We ran PBE calculations in ABINIT on 13 crystals of space group R3c, and the table shows the resulting lattice parameter a, formation energy, density and band gap.

```
crystal  a (Å)  formation energy (eV/atom)  density (g/cm³)  band gap (eV)
MgPbO3   5.459                       -1.56              7.4            0.9
LuYO3    5.735                       -3.50              7.2            4.3
ScBiO3   5.773                       -2.32              7.1            3.1
GaInO3   5.325                       -1.61              6.7            1.5
Zr3CN    5.712                       -1.05              6.6            0.0
AlInO3   5.197                       -2.18              6.0            2.3
ScInO3   5.458                       -2.48              5.5            2.7
AlGaO3   4.933                       -2.37              5.1            3.7
ScGaO3   5.217                       -2.61              4.9            3.7
YScO3    5.583                       -3.52              4.6            4.6
ScAlO3   5.100                       -3.21              4.0            4.7
MgSiO3   4.878                       -2.57              3.9            5.1
MgTiO3   5.113                       -2.93              3.8            3.5
```

On the whole, the lattice parameter a follows the density: where the density is higher, the lattice parameter a tends to be larger too. AlInO3 and YScO3 break the pattern: AlInO3 has the higher density of the two (6.0 g/cm³ versus 4.6 g/cm³), and still its lattice parameter a (5.197 Å) is smaller than that of YScO3 (5.583 Å). Averaged over the 3 crystals that contain aluminium, the lattice parameter a is 5.077 Å, compared with 5.425 Å for the rest. The series ScAlO3 5.100 Å, ScGaO3 5.217 Å, ScInO3 5.458 Å replaces one element by the next heavier one in its group, and the lattice parameter a increases each time.